**Summary of surface energy and mean nearest-neighbour distance for films that contain tin**

The table lists the surface energy and mean nearest-neighbour distance of 16 films that contain tin, calculated with PET-OMAD-S in UPET.

```
crystal            crystal structure    film  surface energy (J/m²)  mean nearest-neighbour distance (Å)
GeSnO4(100)                  P-42_1m   6.9 Å                    1.1                                1.889
SnO2(001)                     rutile   6.4 Å                    1.8                                1.988
Sn3N4(0001)                   P6_3/m   5.2 Å                    1.7                                1.997
SnGeSiC(11-20)                   R3m   7.4 Å                    1.2                                2.050
Zr2SnC(11-20)               P6_3/mmc   5.0 Å                    2.1                                2.390
SnP(100)                        I4mm  11.6 Å                    0.7                                2.602
SnS(110)                        Pnma   7.5 Å                    0.4                                2.603
CuAuSn2(10-10)                 P-3m1  14.7 Å                    0.7                                2.640
CdSnAs2(11-20)                  R-3m   8.0 Å                    0.6                                2.698
Ge2SnTe2Se(11-20)               P3m1   8.3 Å                    0.3                                2.713
Ti2Sn(11-20)                P6_3/mmc   4.7 Å                    1.4                                2.741
HfCdAu2Sn2(11-20)                R3m   9.2 Å                    1.1                                2.750
SnTe2(001)                      Pa-3   3.7 Å                    0.3                                2.834
Li2Sn5(100)                   P4/mbm  10.2 Å                    0.5                                2.952
SnPbTe2(110)                  P4/mmm  13.0 Å                    0.2                                3.006
Tl2SnPbTe4(100)                 C2/m   7.4 Å                    0.4                                3.024
```

The surface energy and the mean nearest-neighbour distance tend to move in opposite directions, a higher surface energy usually being accompanied by a smaller mean nearest-neighbour distance. The tendency does not hold for HfCdAu2Sn2(11-20) compared with SnS(110). With surface energy values of 1.1 J/m² and 0.4 J/m², their mean nearest-neighbour distances are 2.750 Å and 2.603 Å, so the mean nearest-neighbour distance of HfCdAu2Sn2(11-20) is larger. A further exception is found for Ti2Sn(11-20) and SnP(100): Ti2Sn(11-20) has the higher surface energy (1.4 J/m² against 0.7 J/m²), yet its mean nearest-neighbour distance is larger (2.741 Å against 2.602 Å).